### Electron affinity and ionisation energy of films with (11-20) faces that contain oxygen

The table lists 10 films with (11-20) faces that contain oxygen with their electron affinity and ionisation energy. Every value comes from my LDA calculations in GPAW. The structures themselves come from an earlier relaxation with PBEsol.

```
crystal,crystal structure,film,electron affinity (eV),ionisation energy (eV)
Li2NbBiO6(11-20),R-3,7.8 Å,6.4,7.277
CdO(11-20),wurtzite,9.1 Å,5.7,6.257
YCoO3(11-20),R-3c,10.7 Å,5.5,5.546
LiInO2(11-20),R-3m,9.5 Å,4.3,5.810
TaAgO3(11-20),R-3c,10.9 Å,4.3,5.982
LiNbO3(11-20),R3c,10.3 Å,4.2,7.276
Al2O3(11-20),R-3,9.6 Å,4.1,7.688
MgZnO2(11-20),P3m1,6.5 Å,4.0,6.213
MgO(11-20),wurtzite,9.9 Å,2.9,6.016
MgBeO2(11-20),P3m1,10.5 Å,2.1,5.568
```

Li2NbBiO6(11-20) comes out on top in electron affinity at 6.4 eV, while MgBeO2(11-20) sits at the bottom with 2.1 eV. I can't find any clear relation between electron affinity and ionisation energy in this table. If I take only the 3 crystals that contain magnesium, the electron affinity averages 3.0 eV. The others average 4.9 eV.